Calculated surface energy, electron affinity, ionisation energy and band gap of films that contain lithium

This table collects the surface energy, electron affinity, ionisation energy and band gap of 7 films that contain lithium. Each value was calculated in the unnamed plane-wave code with PBEsol.

```
crystal,crystal structure,film,surface energy (J/m²),electron affinity (eV),ionisation energy (eV),band gap (eV)
Na5LiC6(010),Imm2,12.1 Å,0.41,1.4,4.7,3.311
LiBr(001),rock salt,8.1 Å,0.15,1.7,6.6,4.892
Li2BrCl(11-20),P3m1,8.0 Å,0.20,1.9,7.2,5.299
Li2VAlO4(100),Pmmn,6.1 Å,0.73,2.4,2.6,0.188
LiTaO3(11-20),R3c,5.1 Å,1.11,2.4,6.4,3.934
LiNbO3(001),C2/c,19.6 Å,2.27,3.5,6.3,2.782
NaLiAl2Se4(100),C222_1,9.1 Å,0.93,3.7,4.9,1.166
```

Among these crystals, LiNbO3(001) has the highest surface energy, at 2.27 J/m², and LiBr(001) the lowest, at 0.15 J/m². A crystal with a higher surface energy usually also has a larger electron affinity, with some exceptions. One counterexample is Na5LiC6(010), whose surface energy of 0.41 J/m² is higher than that of LiBr(001) (0.15 J/m²). Its electron affinity of 1.4 eV is nevertheless smaller than the 1.7 eV found for LiBr(001).